Change in volume per atom and distance to the site's neighbours of point defects in crystals that contain silicon

The table below lists change in volume per atom and distance to the site's neighbours for 19 point defects in crystals that contain silicon. All values are calculated, using PET-OMat-S in UPET.

\begin{tabular}{lrrrr}
\hline
crystal & crystal structure & defect & change in volume (\%) & mean distance to neighbours (Å) \\
\hline
SiGeO4 & P2\_1 & B-doped, cell of 24 atoms & -4.53 & 1.465 \\
SiC & wurtzite & 12.5\% N & -1.62 & 1.913 \\
WSi2 & I4/mmm & 20\% V & -1.04 & 2.587 \\
WSiGe & I4mm & 20\% Al & -0.21 & 2.686 \\
Si2GeSnC2 & P3m1 & N-doped, cell of 24 atoms & -0.09 & 2.095 \\
La3AgSiS7 & P6\_3 & 3.57\% P & 0.08 & 2.158 \\
SiGe & R3m & As-doped, cell of 30 atoms & 0.10 & 2.465 \\
ZrCoNiSi2 & I-4m2 & Sc-doped, cell of 25 atoms & 0.15 & 2.984 \\
Si6Ge5Sn & P3m1 & 5.56\% Al & 0.65 & 2.475 \\
Si5Ge3 & R3m & Ga-doped, cell of 32 atoms & 0.72 & 2.406 \\
SiGe2Pb & P-4m2 & 25\% Ga & 0.92 & 2.495 \\
TiNbSi4 & Pmma & 12.5\% Ga & 1.36 & 2.799 \\
Ti4AlSi3 & I4/mmm & 16.7\% As & 1.45 & 2.783 \\
SiGe2 & P3m1 & 25\% Ga & 2.00 & 2.470 \\
TaSiC2 & P3m1 & Sb-doped, cell of 36 atoms & 2.07 & 2.144 \\
LaMnSi & P4/nmm & 12.5\% In & 3.28 & 2.693 \\
ZrSiO4 & C2 & 25\% Ga & 4.46 & 1.857 \\
LaNbSi2O8 & I-4m2 & In-doped, cell of 36 atoms & 4.66 & 2.014 \\
Si7GeC6 & Imm2 & 14.3\% In & 7.38 & 2.236 \\
\hline
\end{tabular}

I looked for a relation between distance to the site's neighbours and change in volume per atom. In this table there isn't a clear one. For change in volume per atom, Si7GeC6 with 14.3% In is at the top with 7.38 %. B-doped SiGeO4 is at the bottom with -4.53 %.